### Table: lattice parameter b and density of states near the Fermi level of crystals of space group C222 that contain tin

The table below lists the lattice parameter b and density of states near the Fermi level of 8 crystals of space group C222 that contain tin, calculated with PBEsol in the unnamed code. Unlike the other columns, the mean atomic mass was not calculated. It is fixed by the formula of each crystal.

\begin{tabular}{lrrr}
\hline
crystal & mean atomic mass (u) & b (Å) & DOS within 0.2 eV of the Fermi level (states/eV per atom) \\
\hline
InSn & 116.8 & 8.082 & 0.50 \\
AuSn2Sb2 & 135.6 & 12.084 & 0.50 \\
PdPtSn8 & 125.1 & 11.418 & 0.35 \\
CuPdSn8 & 112.0 & 11.548 & 0.40 \\
AgAuSn8 & 125.5 & 11.679 & 0.46 \\
AuSn2Bi2 & 170.5 & 12.325 & 0.51 \\
CuAgSn8 & 112.1 & 11.592 & 0.47 \\
In2AuSn2 & 132.8 & 11.650 & 0.38 \\
\hline
\end{tabular}

Of the crystals in the table, AuSn2Bi2 has the largest lattice parameter b (12.325 Å) and InSn the smallest lattice parameter b (8.082 Å). The mean atomic mass and the lattice parameter b broadly move together. A crystal with a higher mean atomic mass will usually have a larger lattice parameter b, though not always.

InSn and CuPdSn8 go against this tendency. The mean atomic mass is higher for InSn (116.8 u) than for CuPdSn8 (112.0 u), whereas the lattice parameter b of InSn, 8.082 Å, is smaller than that of CuPdSn8, 11.548 Å. The mean lattice parameter b is 11.934 Å among the 4 crystals that contain gold and 10.660 Å among the remainder.